## A look at the change in volume per atom and distance to the site's neighbours of point defects in crystals that contain iodine

I ran MACE-MPA-0+D3(BJ) calculations in MACE for 14 point defects in crystals that contain iodine, and the table collects the resulting change in volume per atom and distance to the site's neighbours.

```
crystal    crystal structure                                                                 defect  change in volume (%)  mean distance to neighbours (Å)
AuI                 P4_2/ncm                        12.5% Te, +3% biaxial strain in the (001) plane                  -0.7                            2.557
Cs2SnI5Br               I4mm                                             Nb-doped, cell of 36 atoms                  -1.1                            2.753
Sr2IN                   R-3m                                              C-doped, cell of 28 atoms                   1.1                            2.716
SbSeI                   Pnma                                              S-doped, cell of 24 atoms                  -0.7                            2.650
TiIN                    Pmmn                                             Se-doped, cell of 24 atoms                  -1.4                            2.514
CsRbIBr               P4/mmm                                             Cl-doped, cell of 32 atoms                  -0.5                            3.564
PbI2               CdI2 type  Bi-doped, −0.75% biaxial strain in the (0001) plane, cell of 27 atoms                  -1.9                            3.111
SbI3Cl8                  P-1                                                               16.7% Se                  -1.5                            2.612
CdHgI4                 P-4m2                                                               12.5% Te                   1.6                            2.779
NbI2O                     C2                                                                 25% Ta                   0.0                            1.948
Bi2TeI                  R-3m                                                                 25% Cl                  -1.4                            2.812
LiIO3                   P6_3                                                                5.56% N                  -0.2                            2.068
MnPbI4                  R-3m                                             Br-doped, cell of 24 atoms                  -1.0                            2.784
CdI2                  P6_3mc                                              S-doped, cell of 24 atoms                  -1.4                            2.569
```

- The distance to the site's neighbours tells me little about the change in volume per atom here. The two do not seem to be related in any clear way.
- The largest change in volume per atom in the table belongs to CdHgI4 with 12.5% Te, at 1.6 %, and the smallest to Bi-doped PbI2, at -1.9 %.
- I find CdHgI4 with 12.5% Te and Bi2TeI with 25% Cl close in distance to the site's neighbours (2.779 Å and 2.812 Å) but well apart in change in volume per atom (1.6 % and -1.4 %).